### Table of mean nearest-neighbour distances for crystals that contain rubidium

For 10 crystals that contain rubidium I calculated the mean nearest-neighbour distances with PET-MAD-S 1.6+D3(BJ), running the calculations in UPET. The results are in the table that follows. I did not calculate the mean atomic mass. It comes directly from the chemical formula.

\begin{tabular}{lrr}
\hline
crystal & mean atomic mass (u) & mean nearest-neighbour distance (Å) \\
\hline
Rb2PtI6 (Fm-3m) & 125 & 2.969 \\
Rb2SrSnIBr5 (Pmmm) & 90 & 3.143 \\
CsRb4Ca2As3 (I4/mmm) & 78 & 3.368 \\
Rb2S (antifluorite) & 68 & 3.332 \\
Rb2O (antifluorite) & 62 & 2.904 \\
Rb2InAgCl6 (Fm-3m) & 61 & 2.758 \\
RbHO (Cmcm) & 34 & 1.552 \\
RbAgB2F8 (Amm2) & 31 & 1.606 \\
RbKAl2F8 (Cmmm) & 28 & 1.967 \\
RbNa3H4 (Pm-3m) & 20 & 2.609 \\
\hline
\end{tabular}

The mean nearest-neighbour distance ranges from 1.552 Å for RbHO to 3.368 Å for CsRb4Ca2As3. On the whole, the mean atomic mass is higher where the mean nearest-neighbour distance is larger, though not in every case. The tendency does not hold for RbNa3H4 and RbHO. The mean nearest-neighbour distance of RbNa3H4 is 2.609 Å and that of RbHO is 1.552 Å, but the mean atomic mass of RbNa3H4, 20 u, is lower than the 34 u of RbHO.